The table lists mean nearest-neighbour distance and density for 11 crystals that contain cerium, calculated with SevenNet-0 in SevenNet. Mean atomic mass is not a calculated result. It follows from the formula.

```
crystal               mean nearest-neighbour distance (Å)  density (g/cm³)  mean atomic mass (u)
CeB6 (Pm-3m)                                       1.8316              4.9                  29.3
Ce2NbVO8 (I-4)                                     1.9665              5.8                  46.0
CeTeO (half-Heusler)                               2.9039              6.2                  94.6
CeSeO (half-Heusler)                               2.7176              6.3                  78.4
SrCeCuO4 (I4mm)                                    2.0772              6.4                  50.8
LaCeCu2Sn2 (P-6m2)                                 2.8515              7.4                 107.3
CeAl2PbO6 (R32)                                    2.0167              7.5                  49.7
Ce2InNi2 (P4/mbm)                                  2.7900              8.3                 102.5
CeO (rock salt)                                    2.4915              8.4                  78.1
CeZrNi4 (F-43m)                                    2.6292              8.8                  77.7
CeAu2Si2 (I4/mmm)                                  2.6178             10.2                 118.0
```

Of all entries, CeTeO shows the largest mean nearest-neighbour distance (2.9039 Å) and CeB6 the smallest (1.8316 Å). In most pairs of crystals, the one with the larger mean nearest-neighbour distance also has the higher mean atomic mass. CeTeO and CeAu2Si2 break the pattern. Mean nearest-neighbour distance: 2.9039 Å for CeTeO, 2.6178 Å for CeAu2Si2. Mean atomic mass: 94.6 u for CeTeO, 118.0 u for CeAu2Si2, so the mean atomic mass of CeTeO is lower. Similar mean nearest-neighbour distance does not mean similar mean atomic mass. CeZrNi4: 2.6292 Å, 77.7 u. CeAu2Si2: 2.6178 Å, 118.0 u.

These calculations do not show whether every one of these crystals can be made. Some exist only on paper.